# Table of band gaps for crystals that contain nitrogen

The band gaps listed here for 11 crystals that contain nitrogen are calculated values (HSE06@PBE, GPAW). Relaxation of the structures had been done earlier, with PBE. The mean atomic mass follows directly from each formula and is not an output of the calculations.

```
crystal,structure,band gap (eV),mean atomic mass (u)
Hf5GeN8,R-3m,1.61,76.94
Si2Ge3SnN8,Pm,3.35,36.06
MgZnSi2N4,P2_1,4.93,25.24
Hf3N4,Fd-3m,2.06,84.50
In3B5N8,C2,3.24,31.91
Si5PbN8,Pm,2.79,32.83
GaInN2,F-43m,1.08,53.14
Si2PbN4,Cc,1.93,45.63
YInB2N4,Cm,1.86,35.17
BaSrZn2N2F2,P2_1/m,2.38,52.72
B6As5N,P31m,1.62,37.79
```

- The band gap ranges from 1.08 eV for GaInN2 to 4.93 eV for MgZnSi2N4.
- On the whole, the band gap is smaller for crystals whose mean atomic mass is higher.
- Not every pair fits. Although the mean atomic mass of Hf3N4 is higher than that of B6As5N (84.50 u, 37.79 u), its band gap, 2.06 eV, is larger than the 1.62 eV of B6As5N.
- Averaged over the 4 crystals that contain silicon, the band gap is 3.25 eV, against 1.98 eV for the rest.